## Band gap, formation energy and mean nearest-neighbour distance of crystals that contain zinc: calculated values

Calculations were carried out with Quantum ESPRESSO 7.5 at the PBE level for 15 crystals that contain zinc. The band gap, formation energy and mean nearest-neighbour distance obtained are listed below.

```json
[
  {"crystal": "LaZn2GaAs", "structure": "P4/nmm", "band gap (eV)": 0.000, "formation energy (eV/atom)": -0.5059, "mean nearest-neighbour distance (Å)": 2.684},
  {"crystal": "ZnPbAsP", "structure": "R3m", "band gap (eV)": 0.000, "formation energy (eV/atom)": 0.0167, "mean nearest-neighbour distance (Å)": 2.514},
  {"crystal": "ZnNiRuSn", "structure": "P4mm", "band gap (eV)": 0.000, "formation energy (eV/atom)": -0.0597, "mean nearest-neighbour distance (Å)": 2.656},
  {"crystal": "ZnWF6", "structure": "R-3", "band gap (eV)": 0.000, "formation energy (eV/atom)": -2.2104, "mean nearest-neighbour distance (Å)": 1.995},
  {"crystal": "LiZnSn2", "structure": "P-3m1", "band gap (eV)": 0.000, "formation energy (eV/atom)": -0.0783, "mean nearest-neighbour distance (Å)": 2.781},
  {"crystal": "Zn4Sb2S", "structure": "P4/mmm", "band gap (eV)": 0.000, "formation energy (eV/atom)": 0.0962, "mean nearest-neighbour distance (Å)": 2.713},
  {"crystal": "ZnCdHgTe3", "structure": "Cm", "band gap (eV)": 0.169, "formation energy (eV/atom)": -0.3442, "mean nearest-neighbour distance (Å)": 2.745},
  {"crystal": "ZnCd2SeS2", "structure": "P3m1", "band gap (eV)": 0.999, "formation energy (eV/atom)": -0.6669, "mean nearest-neighbour distance (Å)": 2.482},
  {"crystal": "Zn5TeSe2S2", "structure": "I-4m2", "band gap (eV)": 1.005, "formation energy (eV/atom)": -0.6700, "mean nearest-neighbour distance (Å)": 2.450},
  {"crystal": "Zn5BeO6", "structure": "P31m", "band gap (eV)": 1.275, "formation energy (eV/atom)": -1.6090, "mean nearest-neighbour distance (Å)": 1.856},
  {"crystal": "Zn3Se2S", "structure": "Imm2", "band gap (eV)": 1.356, "formation energy (eV/atom)": -0.7355, "mean nearest-neighbour distance (Å)": 2.399},
  {"crystal": "Na2ZnGeO4", "structure": "C2/m", "band gap (eV)": 1.796, "formation energy (eV/atom)": -1.5883, "mean nearest-neighbour distance (Å)": 2.072},
  {"crystal": "MgZnO2", "structure": "Pmc2_1", "band gap (eV)": 2.062, "formation energy (eV/atom)": -2.0281, "mean nearest-neighbour distance (Å)": 1.987},
  {"crystal": "Mg3ZnO4", "structure": "R-3m", "band gap (eV)": 3.141, "formation energy (eV/atom)": -2.3373, "mean nearest-neighbour distance (Å)": 2.129},
  {"crystal": "HfZnF6", "structure": "Fm-3m", "band gap (eV)": 6.200, "formation energy (eV/atom)": -3.2607, "mean nearest-neighbour distance (Å)": 2.015}
]
```

The band gap and the formation energy are found to change in opposite directions in most cases. Not every pair fits. For Zn5TeSe2S2 the band gap is 1.005 eV and the formation energy is -0.6700 eV/atom. For ZnWF6 they are 0.000 eV and -2.2104 eV/atom. The formation energy of Zn5TeSe2S2 is higher, although its band gap is larger.